**Calculated values of Fermi velocity, lattice parameter c and density for crystals with the hcp structure**

I ran SCAN calculations in GPAW 26.7.0 for 11 crystals with the hcp structure, and the table gives the Fermi velocity, lattice parameter c and density that came out of them.

| crystal | mean Fermi velocity (×10⁵ m/s) | c (Å) | density (g/cm³) |
|---|---|---|---|
| Os | 8.697 | 4.25 | 23.435 |
| Pd | 2.633 | 4.60 | 11.835 |
| Zr | 3.282 | 5.15 | 6.501 |
| Ta | 5.201 | 5.13 | 16.613 |
| Sb | 11.537 | 5.23 | 7.670 |
| Cu | 10.532 | 4.16 | 9.248 |
| Al | 15.223 | 4.83 | 2.729 |
| Tl | 11.405 | 5.43 | 11.479 |
| Au | 13.462 | 4.87 | 18.721 |
| Ru | 7.286 | 4.24 | 12.552 |
| Hf | 4.000 | 4.99 | 13.668 |

There is no clear tendency linking the densities and the lattice parameters c of these crystals.